Listed below are the calculated formation energy and density of states near the Fermi level of 12 crystals of space group P6_3mc. All values come from PBEsol calculations carried out in VASP.

<table>
<tr><th>crystal</th><th>formation energy (eV/atom)</th><th>DOS within 0.2 eV of the Fermi level (states/eV per atom)</th></tr>
<tr><td>AgSnN</td><td>0.35</td><td>0.0</td></tr>
<tr><td>YAuSn</td><td>−0.90</td><td>0.1</td></tr>
<tr><td>LuCuSn</td><td>−0.62</td><td>0.2</td></tr>
<tr><td>TaC</td><td>−0.04</td><td>0.4</td></tr>
<tr><td>TiTaC2</td><td>−0.24</td><td>0.4</td></tr>
<tr><td>BaReO3</td><td>−1.98</td><td>0.5</td></tr>
<tr><td>CaFeSO</td><td>−1.63</td><td>0.6</td></tr>
<tr><td>RuWCN</td><td>0.17</td><td>0.6</td></tr>
<tr><td>RuMoCN</td><td>0.11</td><td>0.8</td></tr>
<tr><td>LaCdGe</td><td>−0.58</td><td>0.8</td></tr>
<tr><td>LiFeSe2</td><td>−0.58</td><td>0.9</td></tr>
<tr><td>NdAuPb</td><td>−0.65</td><td>2.1</td></tr>
</table>

No clear connection between the formation energy and the density of states near the Fermi level can be seen among these crystals. The highest formation energy in the table belongs to AgSnN, at 0.35 eV/atom, and the lowest to BaReO3, at −1.98 eV/atom.